Bulk modulus, mean nearest-neighbour distance and entropy at 298 K of crystals that contain calcium

Below are bulk modulus, mean nearest-neighbour distance and entropy at 298 K for 9 crystals that contain calcium. Every value is a calculated result. The calculations used PET-OMAD-S and were run in UPET.

| crystal | bulk modulus (GPa) | mean nearest-neighbour distance (Å) | entropy at 298 K (J/(K·mol of atoms)) |
|---|---|---|---|
| CsCaH3 (cubic perovskite) | 24 | 2.4575 | 22 |
| CaPd2Ge2 (I4/mmm) | 92 | 2.6408 | 38 |
| CaAuSb (half-Heusler) | 62 | 2.9027 | 42 |
| Ca2Ge (antifluorite) | 33 | 3.0796 | 37 |
| Ca2Pb (antifluorite) | 27 | 3.2593 | 45 |
| Ca3Ga3Ge2SnH3 (R3) | 51 | 2.0972 | 29 |
| CaMgS2 (P4/mmm) | 67 | 2.7178 | 29 |
| CaMg3O4 (Pm-3m) | 142 | 2.1993 | 17 |
| BaCaS2 (P4/mmm) | 51 | 3.0255 | 38 |

- The entropy at 298 K ranges from 17 J/(K·mol of atoms) for CaMg3O4 to 45 J/(K·mol of atoms) for Ca2Pb.
- Sorting by mean nearest-neighbour distance gives a rough picture of the entropy at 298 K. Crystals with a larger mean nearest-neighbour distance mostly also have a higher entropy at 298 K.
- Compare Ca2Ge with CaAuSb. The mean nearest-neighbour distance is 3.0796 Å for Ca2Ge and 2.9027 Å for CaAuSb, so it is larger for Ca2Ge. The entropy at 298 K is 37 J/(K·mol of atoms) for Ca2Ge and 42 J/(K·mol of atoms) for CaAuSb, which is lower for Ca2Ge.